**Minimum direct gaps of crystals of three elements, calculated**

We calculated minimum direct gaps for 11 crystals of three elements. The runs used r2SCANh in VASP 6.6.1. Results are in the table. Before these calculations, the structures were relaxed with r2SCAN. Mean atomic mass is included for reference. It is derived from the formula alone.

```
crystal          minimum direct gap (eV)  mean atomic mass (u)
Hf3TiO8 (P2/m)                     3.632                  59.3
NaZnP (P4/nmm)                     1.831                  39.8
Cd2SeS (P3m1)                      1.760                  84.0
Si3GeO8 (Pmmm)                     5.954                  23.7
Ge2PbTe3 (Immm)                    0.911                 122.5
Na2HgI4 (P-42m)                    2.918                 107.7
Pb2SeS (R-3m)                      1.033                 131.4
MgCdO2 (Pmmn)                      2.982                  42.2
TlBiS2 (R-3m)                      1.103                 119.4
HfTi3O8 (P2)                       3.981                  37.5
BeSeO4 (I-4)                       6.509                  25.3
```

Crystals with a larger minimum direct gap mostly have a lower mean atomic mass. Compare Hf3TiO8 and NaZnP. Minimum direct gap: 3.632 eV and 1.831 eV. Mean atomic mass: 59.3 u and 39.8 u. So Hf3TiO8 has the larger minimum direct gap but the higher mean atomic mass. For crystals that contain oxygen (5 of them), the average minimum direct gap is 4.612 eV. For the others it is 1.593 eV.